# Calculated electronic permittivity, lattice parameter a and static permittivity of crystals of space group I-43m

For 6 crystals of space group I-43m, the electronic permittivity, lattice parameter a and static permittivity below were calculated with PBEsol in VASP 6.6.1.

| crystal | electronic relative permittivity | a (Å) | static relative permittivity |
|---|---|---|---|
| VTl3Se4 | 10.11 | 7.6587 | 23.16 |
| NbTl3Se4 | 8.97 | 7.7890 | 21.04 |
| TaTl3Se4 | 8.43 | 7.8114 | 19.94 |
| Na3SbS4 | 5.08 | 7.1012 | 12.87 |
| Na3PS4 | 4.38 | 6.9176 | 11.33 |
| Na3AsS4 | 4.82 | 6.9871 | 11.12 |

As a tendency, the static permittivity is higher where the electronic permittivity is higher. Na3AsS4 breaks this tendency: its electronic permittivity is higher than that of Na3PS4 (4.82 against 4.38), yet its static permittivity is lower (11.12 against 11.33).